Computed density and mean nearest-neighbour distance of some crystals that contain nitrogen

The table below lists the density and mean nearest-neighbour distance of 8 crystals that contain nitrogen, as calculated with r2SCAN in VASP. Note the difference in kind: the mean atomic mass comes from the formula, not from the calculations.

| crystal | structure | mean atomic mass (u) | density (g/cm³) | mean nearest-neighbour distance (Å) |
|---|---|---|---|---|
| YSc2In2N5 | C2/m | 48 | 6.3 | 2.28 |
| Zr2Hf2TaNbN6 | Amm2 | 75 | 10.8 | 2.20 |
| YScIn2N4 | P4mm | 52 | 6.7 | 2.27 |
| Ta2CN | P-62m | 97 | 13.6 | 2.10 |
| Y3ScGa2N6 | Pmmm | 45 | 5.8 | 2.32 |
| Ge2SiN4 | spinel | 33 | 5.8 | 1.85 |
| Ca6SbAsN2 | Fm-3m | 47 | 3.5 | 2.60 |
| Ga5SbAs2N4 | P3m1 | 56 | 6.1 | 2.05 |

Looking down the column for density, we find the highest value for Ta2CN (13.6 g/cm³) and the lowest for Ca6SbAsN2 (3.5 g/cm³). Crystals with a higher mean atomic mass mostly have a higher density as well. The tendency has exceptions. One is Ca6SbAsN2, which has a higher mean atomic mass than Ge2SiN4 (47 u against 33 u) but a density of 3.5 g/cm³, lower than the 5.8 g/cm³ of Ge2SiN4. Ca6SbAsN2 falls below Ge2SiN4 in density despite its heavier atoms, because its volume per atom of 22.229 Å³ exceeds that of Ge2SiN4, 9.355 Å³, and density is the ratio of mean atomic mass to volume per atom.